What follows is a table of 10 crystals that contain barium. The elastic constant C13 and Poisson's ratio in it were calculated at the PBE level with VASP. The mean atomic mass isn't a calculated result. It follows directly from the chemical formula.

| crystal | C13 (GPa) | mean atomic mass (u) | Poisson's ratio |
|---|---|---|---|
| BaMg2Sb2 (P-3m1) | 20 | 86 | 0.2271 |
| BaZn2TeC (P3m1) | 31 | 82 | 0.3413 |
| BaSc2B2O7 (R32) | 52 | 30 | 0.3875 |
| Ba2S3 (I4_1md) | 28 | 74 | 0.3306 |
| Ba2Sn3PbO9 (P4/mmm) | 80 | 65 | 0.2453 |
| Ba2Te3 (I4_1md) | 18 | 131 | 0.3329 |
| BaMg4Si3 (P4/mmm) | 27 | 40 | 0.1811 |
| Ba2ZrO4 (I4/mmm) | 64 | 61 | 0.2736 |
| Ba2TaInO6 (P4/mmm) | 75 | 67 | 0.2560 |
| BaCd2TeC (P3m1) | 30 | 100 | 0.2910 |

In this table I can't see any clear relation between Poisson's ratio and mean atomic mass. With a Poisson's ratio of 0.3306 for Ba2S3 and 0.3329 for Ba2Te3, the two are close in that respect, yet the mean atomic mass is quite different (74 u versus 131 u).